Unnamed-code calculations with r2SCAN gave the densities of the 8 crystals of space group Fmmm tabulated below. Unlike the other columns, the mean atomic mass comes from the formula alone.

| crystal | mean atomic mass (u) | density (g/cm³) |
|---|---|---|
| Rh | 103 | 11.80 |
| ZrB2 | 38 | 5.00 |
| Hf | 178 | 12.20 |
| Mg | 24 | 1.69 |
| Se | 79 | 4.64 |
| Sb | 122 | 7.51 |
| Cr | 52 | 7.32 |
| Zn | 65 | 7.26 |

- The highest density belongs to Hf (12.20 g/cm³), the lowest density to Mg (1.69 g/cm³).
- Crystals with a higher density mostly have a higher mean atomic mass.
- The tendency fails for Cr compared with Se: density 7.32 g/cm³ against 4.64 g/cm³, yet mean atomic mass 52 u against 79 u, so its mean atomic mass is lower despite its higher density.
- The lower density of Se follows from its volume per atom, 28.25 Å³ against 11.80 Å³ for Cr, which outweighs its heavier atoms.